### Calculated electron affinity, minimum direct gap and ionisation energy across films with (110) faces

In what follows, 12 films with (110) faces are compared by their electron affinity, minimum direct gap and ionisation energy, all calculated with HSE06@PBE in GPAW. Prior to the calculations, PBE was used to relax the crystal structures.

```
crystal       crystal structure                   film  electron affinity (eV)  minimum direct gap (eV)  ionisation energy (eV)
Ga2SbP(110)                   –  9 Å, P at the surface                    4.39                    0.851                    5.15
ZnSe2(110)                 Pa-3                  6.7 Å                    4.08                    1.577                    5.65
BN(110)             zinc blende                  3.8 Å                    5.26                    2.153                    7.19
LiGaO2(110)              P4/mmm                  8.5 Å                    4.84                    2.480                    7.05
AgIO4(110)                I-42m                 11.1 Å                    5.93                    2.486                    8.11
BaSe(110)             rock salt                  9.4 Å                    1.75                    2.888                    4.57
NaS2(110)                 I-42d                 10.3 Å                    3.22                    2.924                    6.14
CsI(110)              CsCl type                  9.9 Å                    1.42                    4.153                    5.57
Y2Si2O7(110)               C2/m                  5.4 Å                    2.07                    5.379                    7.42
RbKCl2(110)              P4/mmm                 19.7 Å                    1.07                    6.025                    7.09
Li2BrCl(110)             P4/mmm                  5.3 Å                    1.43                    6.543                    7.88
SrF2(110)              fluorite                 10.4 Å                    0.83                    7.423                    8.25
```

As a rule, the electron affinity tends to be smaller where the minimum direct gap is larger. For AgIO4(110), the minimum direct gap of 2.486 eV exceeds the 0.851 eV of Ga2SbP(110), yet its electron affinity is larger, 5.93 eV against 4.39 eV, contrary to the trend. On average, the electron affinity is 4.28 eV for the 3 crystals that contain oxygen, against 2.61 eV for the rest. Of the crystals listed, AgIO4(110) has the largest electron affinity, 5.93 eV, and SrF2(110) the smallest, 0.83 eV.